The following table collects calculated maximum zone-centre phonon frequency without LO shift and minimum optical phonon frequency for 13 crystals that contain cobalt. We obtain them with PET-OMat-S in UPET. The calculations do not produce the mean atomic mass. It follows from the formula.

\begin{tabular}{lrrr}
\hline
crystal & max. phonon at Γ, no LO shift (cm⁻¹) & min. optical phonon at Γ (cm⁻¹) & mean atomic mass (u) \\
\hline
ZnCoSn8 (C222) & 183.55 & 38 & 107.4 \\
In2Co3Cu3Bi2 (Pmm2) & 254.14 & 12 & 101.5 \\
ZrCoSb (half-Heusler) & 227.90 & 199 & 90.6 \\
TiCo8W3 (P-4m2) & 389.86 & -67 & 89.2 \\
HfCoPdSi2 (Cmme) & 518.89 & 81 & 80.0 \\
Co2NiPd (P2\_1/m) & 277.26 & 98 & 70.7 \\
AlInCoCu (P4mm) & 302.60 & 101 & 66.1 \\
MnFeCoNi (P4mm) & 275.74 & 153 & 57.1 \\
V2Co (antifluorite) & 218.60 & 206 & 53.6 \\
MgCo6Si3Ge3 (P-6m2) & 438.60 & -104 & 52.3 \\
Mn3Co3Ni2N2 (Pmmm) & 687.00 & 94 & 48.7 \\
CoNiB2 (Pmn2\_1) & 722.77 & 186 & 34.8 \\
Sc3CoB2C2 (Imm2) & 1095.54 & 183 & 29.9 \\
\hline
\end{tabular}

As a rule, the mean atomic mass is lower where the maximum zone-centre phonon frequency without LO shift is higher. TiCo8W3 runs against this tendency: its maximum zone-centre phonon frequency without LO shift is higher than that of V2Co (389.86 cm⁻¹ against 218.60 cm⁻¹), yet its mean atomic mass is higher (89.2 u against 53.6 u). The maximum zone-centre phonon frequency without LO shift ranges from 183.55 cm⁻¹ for ZnCoSn8 to 1095.54 cm⁻¹ for Sc3CoB2C2. The table lists imaginary frequencies as negative numbers. Any such value shows that the structure, as given, is not stable.